For 12 crystals of space group I4/mmm we give the minimum optical phonon frequency, mean nearest-neighbour distance and Drude plasma energy. All values were computed with PBEsol using VASP 6.6.1.

<table>
<tr><th>crystal</th><th>min. optical phonon at Γ (cm⁻¹)</th><th>mean nearest-neighbour distance (Å)</th><th>Drude plasma energy (eV)</th></tr>
<tr><td>HfH2</td><td>1090</td><td>2.028</td><td>4.05</td></tr>
<tr><td>ZrTa2C3</td><td>138</td><td>2.226</td><td>6.68</td></tr>
<tr><td>NbNi2Si2</td><td>162</td><td>2.338</td><td>3.61</td></tr>
<tr><td>CaNi2Si2</td><td>142</td><td>2.438</td><td>5.43</td></tr>
<tr><td>LuCu2Si2</td><td>119</td><td>2.453</td><td>4.85</td></tr>
<tr><td>FeNi2</td><td>183</td><td>2.464</td><td>6.16</td></tr>
<tr><td>YRh2Si2</td><td>138</td><td>2.517</td><td>4.28</td></tr>
<tr><td>SrNi2Ge2</td><td>72</td><td>2.530</td><td>5.19</td></tr>
<tr><td>TiSi2</td><td>255</td><td>2.612</td><td>5.95</td></tr>
<tr><td>RuMo2</td><td>119</td><td>2.701</td><td>7.44</td></tr>
<tr><td>Ti2Ta3</td><td>68</td><td>2.801</td><td>6.37</td></tr>
<tr><td>HfAu2</td><td>99</td><td>2.870</td><td>2.96</td></tr>
</table>

In this table the Drude plasma energy and the mean nearest-neighbour distance show no clear relation. The highest Drude plasma energy belongs to RuMo2 (7.44 eV) and the lowest to HfAu2 (2.96 eV).